Table of mean nearest-neighbour distance and net spin moment per atom for crystals that contain cobalt

The mean nearest-neighbour distance and net spin moment per atom shown here for 9 crystals that contain cobalt come from LDA calculations run in VASP.

| crystal | mean nearest-neighbour distance (Å) | net moment per atom (μB) |
|---|---|---|
| Fe2CoNiB4 (Pm) | 1.941 | 0.11 |
| Cs2Co3SN2 (P6/mmm) | 2.294 | 0.38 |
| Mn2Co4GeSb (R-3m) | 2.407 | 1.29 |
| Mn3CoNi8 (P4/mmm) | 2.430 | 0.94 |
| AlCo6W (P4/mmm) | 2.455 | 0.08 |
| MnGa2Co (Heusler) | 2.461 | 0.33 |
| Co2CuAg (Pmm2) | 2.461 | 0.76 |
| Al7CoCu4Ir4 (Cmm2) | 2.512 | 0.12 |
| Fe3Co4Pd4Pt (Pmm2) | 2.557 | 1.40 |

Knowing the mean nearest-neighbour distance of a crystal here doesn't tell you much about its net spin moment per atom.